## Results for crystals that contain lithium: band gap and maximum atomic spin moment

Below are calculated values of the band gap and maximum atomic spin moment for 14 crystals that contain lithium. The method is r2SCAN, and the program is the unnamed code. Before these calculations, the structures were relaxed with PBEsol. The mean atomic mass in the table was not calculated. It is taken from the formula.

| crystal | band gap (eV) | max. spin moment of an atom (μB) | mean atomic mass (u) |
|---|---|---|---|
| LiMnPd2 (Heusler) | 0.00 | 4.058 | 68.68 |
| LiMn2O3 (C2/c) | 0.00 | 3.956 | 27.47 |
| Li2FeCoO4 (R-3m) | 0.35 | 3.849 | 24.08 |
| Li2FeCoO4 (I-4m2) | 0.00 | 3.459 | 24.08 |
| LiCo2O4 (Imma) | 0.00 | 2.773 | 26.97 |
| LiNbCrO4 (P4_322) | 0.00 | 2.675 | 30.83 |
| LiCrSO (P3m1) | 1.57 | 2.499 | 26.75 |
| LiFe6Ge4 (R-3m) | 0.00 | 2.398 | 57.50 |
| LiMg6CrO8 (P4/mmm) | 1.12 | 2.371 | 20.80 |
| NaLiCr2F8 (Immm) | 2.71 | 2.362 | 23.83 |
| LiNbVO4 (P4_322) | 0.32 | 1.962 | 30.68 |
| LiVP3HO10 (C2) | 0.80 | 1.526 | 19.49 |
| LiCuO2 (R-3m) | 1.06 | 1.004 | 25.62 |
| LiV2O5 (Pmmn) | 0.40 | 0.386 | 23.60 |

The 4 crystals that contain chromium have a mean band gap of 1.35 eV. For the others, the mean is 0.29 eV. The table shows an inverse link. A larger band gap mostly comes with a lower mean atomic mass. The tendency fails for LiCrSO and LiV2O5. Of the two, LiCrSO has the larger band gap, with 1.57 eV against 0.40 eV. But the mean atomic mass of LiCrSO is higher: 26.75 u against 23.60 u.